**Calculated Young's modulus and transverse speed of sound for crystals that contain caesium**

The table below lists the Young's modulus and transverse speed of sound of 20 crystals that contain caesium, all calculated with PET-MAD-S 1.6 in UPET.

```
crystal                     Young's modulus (GPa)  transverse speed of sound (km/s)
Cs2HfI6 (Fm-3m)                             14.01                              1.05
CsRe2BiO8 (P-3m1)                           15.51                              1.05
Cs4PCl (P-6m2)                              14.64                              1.16
CsBr (rock salt)                            13.96                              1.23
CsPbI3 (cubic perovskite)                   18.64                              1.24
CsRbGe2Cl6 (Pm)                             11.73                              1.24
Cs3KSe6 (Cm)                                16.07                              1.25
CsBr (CsCl type)                            23.80                              1.50
Cs2CdHgCl6 (Fm-3m)                          32.39                              1.64
CsLi2Cl3 (Cmcm)                             17.63                              1.64
Cs2LiGaHF5 (Cm)                             31.13                              1.67
CsHgCl3 (cubic perovskite)                  36.26                              1.69
CsRbSCl6 (P4/nmm)                           21.67                              1.73
CsNaCl2 (Cmcm)                              25.90                              1.81
Cs2SrPbF6 (Fm-3m)                           49.79                              1.94
CsK3Cl4 (Pm-3m)                             24.33                              2.04
Cs2SnF6 (Fm-3m)                             41.25                              2.07
Cs2NaAlCl6 (Fm-3m)                          36.28                              2.13
CsRbNaScF6 (P4_2/mmc)                       59.05                              2.40
CsZnF3 (cubic perovskite)                   92.03                              2.50
```

The Young's modulus ranges from 11.73 GPa for CsRbGe2Cl6 up to 92.03 GPa for CsZnF3. Most of the time, the crystals whose Young's modulus is higher are also the ones whose transverse speed of sound is higher. One case that goes against this is CsRe2BiO8 compared with CsRbGe2Cl6. With a Young's modulus of 15.51 GPa against 11.73 GPa, CsRe2BiO8 has the higher Young's modulus, but its transverse speed of sound of 1.05 km/s is lower than the 1.24 km/s of CsRbGe2Cl6. Likewise, for CsHgCl3 and CsK3Cl4 the Young's modulus is higher for CsHgCl3 (36.26 GPa against 24.33 GPa), but the transverse speed of sound does not go along with it: 1.69 km/s for CsHgCl3 is lower than 2.04 km/s for CsK3Cl4. The 5 crystals that contain fluorine have a mean Young's modulus of 54.65 GPa, compared with 21.52 GPa for the others.